For 19 films with (100) faces that contain molybdenum, the table gives the mean nearest-neighbour distance and surface energy, as calculated with PET-OMAD-S in UPET.

| crystal | crystal structure | film | mean nearest-neighbour distance (Å) | surface energy (J/m²) |
|---|---|---|---|---|
| W3Mo2(100) | C2/m | 10.6 Å | 2.6560 | 3.7 |
| CoMo2S4(100) | C2/m | 5.6 Å | 2.1870 | 2.7 |
| MoAs2(100) | C2/m | 3.9 Å | 2.5273 | 1.3 |
| WMo3N2(100) | Imm2 | 8.4 Å | 2.0659 | 2.0 |
| W2Mo3(100) | C2/m | 12.9 Å | 2.6204 | 3.2 |
| TiMoSi2(100) | P2_1/m | 9.7 Å | 2.5060 | 1.9 |
| W2MoSi4Ge2(100) | Fmm2 | 9.2 Å | 2.5513 | 2.0 |
| WMo(100) | Cmmm | 9.4 Å | 2.6316 | 3.9 |
| Ti3MoSi2C6(100) | C2 | 4.8 Å | 1.8695 | 1.7 |
| ReMo2(100) | Fmmm | 6.2 Å | 2.5419 | 3.4 |
| TiMoC(100) | I-4m2 | 6.4 Å | 2.0336 | 2.2 |
| TaMo(100) | Cmmm | 11.3 Å | 2.6866 | 3.4 |
| TiMoSi2Ge2(100) | C2 | 8.4 Å | 2.5357 | 1.7 |
| WMoC2(100) | Imm2 | 8.8 Å | 2.1117 | 3.8 |
| Ti2VMoN2(100) | Imm2 | 6.0 Å | 1.9715 | 2.1 |
| ZrMoTe8(100) | P422 | 19.4 Å | 2.8399 | 0.2 |
| Al4RuMo(100) | Cmmm | 9.1 Å | 2.6026 | 1.9 |
| CoNiCuMo(100) | I-4m2 | 5.4 Å | 2.4379 | 2.7 |
| MoP2(100) | C2/m | 3.7 Å | 2.4050 | 1.6 |

No clear link between mean nearest-neighbour distance and surface energy is visible here. The surface energy is highest for WMo(100) (3.9 J/m²) and lowest for ZrMoTe8(100) (0.2 J/m²).